Listed are 17 point defects in crystals that contain sulfur with their distance to the site's neighbours and change in volume per atom, all calculated with PET-OMat-S as implemented in UPET.

\begin{tabular}{lrrrr}
\hline
crystal & crystal structure & defect & mean distance to neighbours (Å) & change in volume (\%) \\
\hline
CdS & zinc blende & Sr-doped, cell of 32 atoms & 2.83 & 2.274 \\
ScAl2InS6 & R3 & 12.5\% Hg & 2.85 & 2.137 \\
Zn5Se2S3 & Cm & 10\% Ga & 2.42 & 1.827 \\
HfZnCu2S4 & I-4 & Ag-doped, cell of 32 atoms & 2.52 & 1.803 \\
Hf2SN2 & P-3m1 & 25\% C & 2.14 & 1.664 \\
ZrHfTi2S8 & Pm & Cu-doped, cell of 24 atoms & 2.70 & 1.470 \\
Mg3Cd3Se5S & P3m1 & Cl-doped, cell of 48 atoms & 2.91 & 0.609 \\
Cd2SeS & P3m1 & 25\% As, −2.4\% biaxial strain in the (0001) plane & 2.60 & 0.520 \\
Zn2SeS & P6\_3mc & 12.5\% P & 2.30 & 0.438 \\
Sn4Pb2Se3S3 & Pm & 12.5\% Sb & 2.94 & 0.120 \\
Ir2SbAsS2 & P2\_1 & Sn-doped, cell of 24 atoms & 2.58 & -0.019 \\
MnZnS2 & P3m1 & Ag-doped, cell of 36 atoms & 2.52 & -0.191 \\
Al2CdSO3 & R-3m & Ag-doped, cell of 28 atoms & 2.26 & -0.299 \\
Zn3Cd2S5 & R3m & Ga-doped, cell of 30 atoms & 2.34 & -1.098 \\
CaCdSeS & Pmm2 & 12.5\% Ga & 2.41 & -1.188 \\
Cd3SeS2 & P3m1 & 16.7\% Ga & 2.53 & -1.304 \\
Ba2S3 & I4\_1md & 25\% Y & 2.82 & -7.832 \\
\hline
\end{tabular}

The distance to the site's neighbours and the change in volume per atom show no clear relation in this table. The distance to the site's neighbours of Sn4Pb2Se3S3 with 12.5% Sb, 2.94 Å, is the largest distance to the site's neighbours listed, while that of Hf2SN2 with 25% C, 2.14 Å, is the smallest distance to the site's neighbours.